Table 1 gives calculated values of volume per atom and shear modulus for 18 crystals that contain caesium. The calculations used PBEsol and were run in VASP. Unlike the other columns, the mean atomic mass comes from the formula alone.

| crystal | structure | volume per atom (Å³) | mean atomic mass (u) | shear modulus (GPa) |
|---|---|---|---|---|
| CsRbSb2O6 | Fm-3m | 13.7 | 56 | 100.55 |
| Cs2NbSbO6 | Fm-3m | 13.8 | 58 | 114.87 |
| CsBe4P3 | P4/mmm | 16.6 | 33 | 44.24 |
| CsNaGeF6 | F-43m | 17.0 | 38 | 11.69 |
| Cs2HgS2O6 | R-3m | 17.8 | 57 | 9.00 |
| CsSbF6 | R-3 | 18.3 | 46 | 6.53 |
| Cs3TaO8 | I-42m | 18.6 | 59 | 11.86 |
| CsKY2Cd2N4 | I-42m | 23.1 | 63 | 16.78 |
| CsF | CsCl type | 23.2 | 76 | 11.10 |
| Cs3LiF4 | Pm-3m | 24.0 | 60 | 12.16 |
| CsKPt4Se6 | R3m | 27.0 | 119 | 13.40 |
| CsRbCd2Br6 | Fm-3m | 32.8 | 92 | 13.11 |
| CsF | zinc blende | 34.4 | 76 | 2.18 |
| Cs3NaCl4 | Pm-3m | 38.0 | 70 | 7.25 |
| CsSnICl2 | P4/mmm | 38.1 | 90 | 9.49 |
| Cs2BrCl | P-3m1 | 43.8 | 95 | 6.18 |
| CsSnI2Br | P4/mmm | 44.0 | 117 | 8.68 |
| CsCl | zinc blende | 56.2 | 84 | 1.00 |

Where the volume per atom is larger, the shear modulus is usually lower. CsKPt4Se6 runs against this tendency when compared with Cs2HgS2O6. Its volume per atom is larger, with 27.0 Å³ as opposed to 17.8 Å³. Its shear modulus, however, is higher, with 13.40 GPa as opposed to 9.00 GPa. The comparison of CsRbCd2Br6 with CsSbF6 gives a further counterexample. Although CsRbCd2Br6 has a larger volume per atom than CsSbF6 (32.8 Å³ against 18.3 Å³), its shear modulus is higher (13.11 GPa against 6.53 GPa). The 3 crystals that contain antimony have a mean shear modulus of 73.98 GPa. The remaining crystals average 11.87 GPa. At 114.87 GPa, the shear modulus of Cs2NbSbO6 is the highest in the set. At 1.00 GPa, that of CsCl is the lowest.